**Calculated Poisson's ratio and density of crystals of space group P-6m2**

Listed here are the Poisson's ratio and density of 14 crystals of space group P-6m2, as obtained from PBEsol calculations run in VASP.

```
crystal     Poisson's ratio  density (g/cm³)
MgSnSe2                0.40             4.34
Al3Ni                  0.39             4.07
Co2CuAg                0.33             9.70
NiIr3                  0.33            19.76
CsSn2AsBr2             0.32             5.17
KSn2AsBr2              0.32             4.70
Y2AlGaO6               0.31             5.14
Ba3SeS2                0.28             4.69
Zr2TiNbN4              0.27             7.28
BaAgAs                 0.26             6.60
Mn3N                   0.24             8.29
ZrTaAlC                0.23             8.40
Ta2NbN3                0.22            12.91
NaLiB2C2               0.17             2.47
```

Knowing the density of a crystal in this table tells little about its Poisson's ratio. The Poisson's ratio ranges from 0.17 for NaLiB2C2 to 0.40 for MgSnSe2.